**Calculated formation energy and Debye temperature for crystals of space group C2**

The table lists the formation energy and Debye temperature of 9 crystals of space group C2, all calculated with PET-OMAD-S in UPET.

| crystal | formation energy (eV/atom) | elastic Debye temperature (K) |
|---|---|---|
| W3Mo5 | -0.001 | 365.9 |
| Sc4Te3Se3 | -1.314 | 197.9 |
| TeSe | -0.020 | 214.6 |
| Cd2Sn2As3P | -0.086 | 238.5 |
| Li2In2Te3S | -0.665 | 173.4 |
| MgZnSi2Sb2As2 | -0.073 | 268.2 |
| AlIn3Hg2Se8 | -0.492 | 179.4 |
| Al2GaIn3Sb6 | -0.088 | 221.8 |
| Zn2Sn2SbP3 | -0.117 | 286.5 |

Crystals with a higher formation energy tend to have a higher Debye temperature as well, though not in every case. Take TeSe and Zn2Sn2SbP3: the formation energy is higher for TeSe (-0.020 eV/atom against -0.117 eV/atom), but the Debye temperature is lower (214.6 K against 286.5 K).